Listed here are 7 crystals that contain phosphorus with their shear modulus, bulk modulus, Debye temperature and band gap, each obtained from an r2SCAN calculation in the unnamed code.

| crystal | structure | shear modulus (GPa) | bulk modulus (GPa) | elastic Debye temperature (K) | band gap (eV) |
|---|---|---|---|---|---|
| K4CdP2 | R-3m | 8.7 | 17.73 | 200.82 | 1.2 |
| AlIn3P3N | P3m1 | 37.9 | 82.35 | 343.32 | 0.0 |
| NaScZn4P4 | P2/m | 50.5 | 77.13 | 436.35 | 0.3 |
| GaIn2As2P | P3m1 | 34.1 | 63.94 | 288.28 | 0.1 |
| TaWMoP3 | P3m1 | 139.1 | 229.10 | 493.57 | 0.0 |
| LiZnP | half-Heusler | 57.3 | 69.95 | 518.09 | 1.6 |
| Mo2SiP | P-6m2 | 129.1 | 217.85 | 575.34 | 0.0 |

Where the bulk modulus is higher, the band gap is usually smaller. The trend does not hold for NaScZn4P4 and GaIn2As2P. Although NaScZn4P4 has the higher bulk modulus (77.13 GPa against 63.94 GPa), its band gap is larger: 0.3 eV against 0.1 eV.